Each of the 8 crystals that contain oxygen below appears with its band gap and mean nearest-neighbour distance. The values come from calculations with PBE in VASP.

```
crystal	band gap (eV)	mean nearest-neighbour distance (Å)
Ta3NbO10 (Amm2)	2.645	1.880
TiTaV2O8 (Pm)	0.000	1.933
Mg3ZnSi2O8 (R-3m)	3.521	1.797
SrCaRuO4 (I4mm)	0.000	2.088
Ba2TiMoO6 (Fm-3m)	0.000	2.191
NaLaZr2O6 (I-42m)	3.675	2.195
LaTiAl2O6 (P3m1)	0.000	2.031
LiNbSO (Imm2)	0.000	2.111
```

At the top of the range in mean nearest-neighbour distance stands NaLaZr2O6 with 2.195 Å. At the bottom stands Mg3ZnSi2O8 with 1.797 Å. Knowing the mean nearest-neighbour distance of a crystal here tells little about its band gap. For Ba2TiMoO6 the mean nearest-neighbour distance is 2.191 Å and for NaLaZr2O6 it is 2.195 Å, almost the same, but the band gap reaches 0.000 eV and 3.675 eV respectively.

PBE usually gives band gaps that are smaller than the measured values.